The table lists the maximum atomic spin moment and density of states near the Fermi level of 7 crystals of two elements, calculated with PBEsol in SIESTA 5.4.2. A relaxation with PBE provides the crystal structures used here. The mean atomic mass does not come from the calculations. It follows from the formula.

\begin{tabular}{lrrrr}
\hline
crystal & structure & mean atomic mass (u) & max. spin moment of an atom (μB) & DOS within 0.2 eV of the Fermi level (states/eV per atom) \\
\hline
Ni5Pt & Pmmm & 81.42 & 0.7 & 1.685 \\
CoRh & C2/m & 80.92 & 1.7 & 1.645 \\
Ni3Pt2 & C2/m & 113.25 & 0.8 & 1.549 \\
NiCu & P4/nmm & 61.12 & 0.4 & 1.114 \\
NiMo & P4/mmm & 77.32 & 0.1 & 1.055 \\
MnPd & R-3m & 80.68 & 4.0 & 0.712 \\
Al4Co & R-3m & 33.37 & 0.6 & 0.495 \\
\hline
\end{tabular}

Crystals with a higher density of states near the Fermi level mostly have a higher mean atomic mass as well. NiCu breaks the pattern relative to MnPd. Its density of states near the Fermi level is higher (1.114 states/eV per atom against 0.712 states/eV per atom), and still its mean atomic mass is lower (61.12 u against 80.68 u).